Below are Poisson's ratio, formation energy and volume per atom for 9 crystals of space group Cm. The values come from PBE calculations run in the unnamed code. The formula alone gives the mean atomic mass. It is not an output of the calculations.

```
crystal        Poisson's ratio  formation energy (eV/atom)  volume per atom (Å³)  mean atomic mass (u)
Al3InO6                  0.297                     -2.5603                  10.9                 29.18
Al2Ga3InN6               0.262                     -0.6163                  12.0                 38.50
AlGaIn2AsP3              0.264                     -0.3520                  24.1                 61.77
Ag4GeCS6                 0.328                     -0.0211                  24.3                 59.04
Ge3PbTeSe3               0.302                     -0.2245                  28.1                 98.70
ZnCd2HgSe4               0.339                     -0.5333                  28.3                100.83
CdPb4Te2Se3              0.357                     -0.4677                  30.7                143.33
Al3In3Bi3As2P            0.276                     -0.1160                  30.8                102.76
Cd2Hg3Te3Se2             0.339                     -0.3179                  33.9                136.73
```

Poisson's ratio and mean atomic mass tend to rise together. A higher Poisson's ratio usually comes with a higher mean atomic mass. Ag4GeCS6 and Al3In3Bi3As2P go against this. Ag4GeCS6 has the higher Poisson's ratio (0.328 against 0.276), yet its mean atomic mass is lower: 59.04 u against 102.76 u.

The Poisson's ratio ranges from 0.262 for Al2Ga3InN6 to 0.357 for CdPb4Te2Se3. Of the crystals listed, 4 contain indium. For them the Poisson's ratio averages 0.275. The remaining crystals average 0.333.